The table below collects the maximum atomic spin moment, degree of spin polarisation near the Fermi level and maximum zone-centre phonon frequency without LO shift for 10 crystals that contain nickel, computed with PBEsol in Quantum ESPRESSO 7.5.

\begin{tabular}{lrrrr}
\hline
crystal & structure & max. spin moment of an atom (μB) & degree of spin polarisation (\%) & max. phonon at Γ, no LO shift (cm⁻¹) \\
\hline
CoNiRu2 & Pmmm & 1.032 & 6 & 248 \\
Ni2Pt & I4/mmm & 0.734 & 70 & 265 \\
FeNiO2 & P4/mmm & 3.544 & 57 & 426 \\
NiCu & P4/mmm & 0.667 & 62 & 293 \\
Co2NiGe & Heusler & 1.108 & 57 & 266 \\
Ni2Pt & P-3m1 & 0.792 & 76 & 279 \\
Ni2Pd & P-3m1 & 0.800 & 78 & 276 \\
Ni3Pd & Cmmm & 0.782 & 80 & 304 \\
FeNi2 & I4/mmm & 2.596 & 56 & 298 \\
Co2NiPt & P4mm & 1.929 & 77 & 268 \\
\hline
\end{tabular}

Here the degree of spin polarisation near the Fermi level doesn't say much about the maximum zone-centre phonon frequency without LO shift, and the two don't line up in any clear way. A pair worth pointing out is FeNiO2 and FeNi2, whose degree of spin polarisation near the Fermi level is nearly equal at 57 % and 56 % while their maximum zone-centre phonon frequency without LO shift clearly isn't, at 426 cm⁻¹ and 298 cm⁻¹. The 3 crystals that contain cobalt have a mean maximum zone-centre phonon frequency without LO shift of 261 cm⁻¹, and the rest a mean of 306 cm⁻¹. If we look down the maximum zone-centre phonon frequency without LO shift column, FeNiO2 has the highest maximum zone-centre phonon frequency without LO shift, 426 cm⁻¹, while CoNiRu2 has the lowest maximum zone-centre phonon frequency without LO shift, 248 cm⁻¹.